### Maximum shift of a host atom, defect formation energy and outward shift of the neighbours of germanium vacancies: calculated values

Using MACE 0.3.16 with MACE-MPA-0, I calculated the maximum shift of a host atom, defect formation energy and outward shift of the neighbours of 9 germanium vacancies, and these are the values.

| crystal | crystal structure | defect | max. shift of a host atom (Å) | defect formation energy (eV) | mean outward shift of neighbours (Å) |
|---|---|---|---|---|---|
| SiGe6 | R-3m | Ge vacancy (site 5 of 6), cell of 55 atoms | 2.04 | 2.0 | -0.579 |
| SiGe2Sn | P3m1 | Ge vacancy (next to 3 Ge and 1 Sn), cell of 31 atoms | 0.49 | 1.8 | -0.224 |
| Si2GeSnC2 | P3m1 | Ge vacancy, cell of 23 atoms | 0.46 | 0.0 | -0.414 |
| SiGe3 | C2/m | Ge vacancy (site 6 of 6), cell of 31 atoms | 0.36 | 2.2 | -0.279 |
| Si7Ge9 | Pm | Ge vacancy (site 8 of 9), cell of 31 atoms | 0.34 | 2.1 | -0.277 |
| Ge2SiN4 | P2_1/m | Ge vacancy (site 2 of 2), cell of 27 atoms | 0.33 | 8.9 | -0.013 |
| SiGe2SnO8 | Imm2 | Ge vacancy (site 2 of 2), cell of 35 atoms | 0.22 | 10.5 | 0.093 |
| MgGa2GeN4 | I-4 | Ge vacancy, cell of 39 atoms | 0.21 | 8.4 | 0.204 |
| Ge4SeS7 | R3m | Ge vacancy (next to 6 S), cell of 23 atoms | 0.19 | 4.2 | 0.163 |

Of all entries, the Ge vacancy in SiGe6 shows the largest maximum shift of a host atom, at 2.04 Å, while the smallest maximum shift of a host atom belongs to the Ge vacancy in Ge4SeS7, at 0.19 Å. As a tendency, the crystals whose outward shift of the neighbours is larger have a smaller maximum shift of a host atom. One exception is the Ge vacancy in SiGe2Sn: its outward shift of the neighbours is larger than that of the Ge vacancy in SiGe3 (-0.224 Å against -0.279 Å), yet its maximum shift of a host atom is larger (0.49 Å against 0.36 Å).

I treat the defects as neutral and give their energies for exchange of atoms with the pure elements.